We report here the band gap, ionisation energy and layer spacing of 11 sheets that contain bismuth. Each value comes from a PBE+D3(BJ) calculation run in Quantum ESPRESSO 7.5.

```
crystal                            form  band gap (eV)  ionisation energy (eV)  layer spacing (Å)
BiSbTe3                        3 layers           0.35                   4.735            10.0950
Bi2Se3                         2 layers           0.51                   5.586             9.5298
CaBiS2F                        2 layers           0.55                   4.954            13.7487
Bi2Te3                         2 layers           0.57                   4.960            10.1395
Bi2S2O                         2 layers           0.67                   5.027            13.8738
Bi2Se2S            parallel, Se over Se           0.73                   5.720            10.3792
Bi2TeSe2        turned 180°, Se over Te           0.76                   5.482             9.8768
Bi2S3                parallel, S over S           1.00                   6.269            10.1286
Al2Cu2Bi2S3Cl8                 2 layers           1.27                   6.186            11.6350
BiClO                          3 layers           2.65                   7.498             7.4032
LiBiCl4                        2 layers           2.89                   7.461             5.9255
```

The ionisation energy and the band gap tend to rise together: a higher ionisation energy usually comes with a larger band gap. An exception is found in Bi2Se3 and Bi2Te3. The ionisation energy is 5.586 eV for Bi2Se3 and 4.960 eV for Bi2Te3, so Bi2Se3 has the higher ionisation energy, while its band gap, 0.51 eV, is smaller than that of Bi2Te3, 0.57 eV.